**Calculated maximum shift of a host atom and defect formation energy for a set of copper interstitials**

We report the maximum shift of a host atom and defect formation energy of 9 copper interstitials. All values were obtained from MACE-MPA-0 calculations performed with MACE.

```
crystal,crystal structure,defect,max. shift of a host atom (Å),defect formation energy (eV)
ZnS,zinc blende,"Cu interstitial, cell of 33 atoms",0.1,1.361
AlGa2In2P5,Cm,"Cu interstitial, cell of 31 atoms",0.1,1.512
AlIn5Sb4N2,Pm,"Cu interstitial, cell of 25 atoms",0.3,0.450
Ge3N4,P31c,"Cu interstitial, cell of 29 atoms",0.1,1.853
Mg3Sb2,P-3m1,"Cu interstitial, cell of 31 atoms",0.5,0.594
Ga2BiSe4,P4/nnc,"Cu interstitial, cell of 29 atoms",0.1,0.954
MgTe,wurtzite,"Cu interstitial, −0.75% biaxial strain in the (0001) plane, cell of 37 atoms",0.1,1.622
Si3Ge3N8,C2,"Cu interstitial, cell of 29 atoms",0.4,4.700
AlGa5N6,Cm,"Cu interstitial, cell of 37 atoms",0.1,4.352
```

Among the crystals considered, the Cu interstitial in Si3Ge3N8 has the highest defect formation energy (4.700 eV), while the Cu interstitial in AlIn5Sb4N2 has the lowest (0.450 eV). For the crystals listed, the defect formation energy shows no evident dependence on the maximum shift of a host atom.

The energies listed correspond to neutral defects, with the pure elements serving as the reservoir for exchanged atoms.